Calculated Fermi velocity, lattice parameter a and density of crystals of space group P3m1 that contain carbon

Below are 11 crystals of space group P3m1 that contain carbon. Their Fermi velocity, lattice parameter a and density were calculated with PBEsol. The program was CP2K.

| crystal | mean Fermi velocity (×10⁵ m/s) | a (Å) | density (g/cm³) |
|---|---|---|---|
| Ta2CN | 3.66 | 3.2258 | 12.2 |
| TaRuCN | 3.26 | 2.9364 | 12.1 |
| TaNbC | 3.52 | 3.1010 | 11.5 |
| TaNbCN | 4.07 | 3.0004 | 11.2 |
| WSiC2 | 4.76 | 3.0914 | 8.5 |
| CrMoCN | 4.24 | 2.7831 | 8.0 |
| ZrMoCN | 3.33 | 3.0334 | 7.7 |
| TiMoC | 2.10 | 2.9960 | 7.0 |
| Nb2CN | 3.71 | 3.2670 | 6.5 |
| MoSiC2 | 3.62 | 3.0994 | 5.3 |
| NbSiC2 | 3.10 | 3.1991 | 4.9 |

The lattice parameter a ranges from 2.7831 Å for CrMoCN to 3.2670 Å for Nb2CN. In this table the lattice parameter a and the density show no clear relation. TaNbC (3.1010 Å) and WSiC2 (3.0914 Å) are close in lattice parameter a. In density they are far apart, at 11.5 g/cm³ and 8.5 g/cm³. Take the 4 crystals that contain molybdenum. Their lattice parameters a average 2.9780 Å. The remaining crystals average 3.1173 Å.